# Crystals that contain selenium: band gap and volume per atom

Below are band gap and volume per atom of 11 crystals that contain selenium. We calculated them with GPAW at the r2SCAN level. The mean atomic mass is not a calculated result. It follows from the formula.

```
crystal	band gap (eV)	mean atomic mass (u)	volume per atom (Å³)
AuBiTeSe (R3m)	0.000	153	26.478
TaTl3Se4 (I-43m)	2.545	139	31.586
Cs4TiSe4 (P-43m)	2.478	99	41.252
Sn3TeSeS (P3m1)	0.279	99	28.267
HfTiSe4 (Cmmm)	0.000	90	24.413
ZnCd3TeSe2S (Amm2)	0.396	90	27.687
Na2HgSe2 (I4/mmm)	1.450	81	29.587
NaAgSe (P4/mmm)	0.403	70	23.628
VCu3Se2S2 (Cmm2)	1.039	58	20.743
MgZn5Se3S3 (P3m1)	2.207	57	21.548
Na6B2Se5S (P1)	2.506	42	23.018
```

Cs4TiSe4 has the largest volume per atom here (41.252 Å³). VCu3Se2S2 has the smallest (20.743 Å³). The mean atomic mass tends to follow the volume per atom. Higher values of one mostly come with higher values of the other. Na2HgSe2 and AuBiTeSe go against this tendency. Na2HgSe2 has the larger volume per atom (29.587 Å³ against 26.478 Å³), but its mean atomic mass is lower (81 u against 153 u). Likewise, Na6B2Se5S and VCu3Se2S2 do not follow the tendency. The volume per atom is larger for Na6B2Se5S (23.018 Å³) than for VCu3Se2S2 (20.743 Å³). The mean atomic mass of Na6B2Se5S is nonetheless lower (42 u vs. 58 u). Among the entries, 5 contain sulfur. Their volume per atom averages 24.253 Å³, while the other crystals average 29.491 Å³.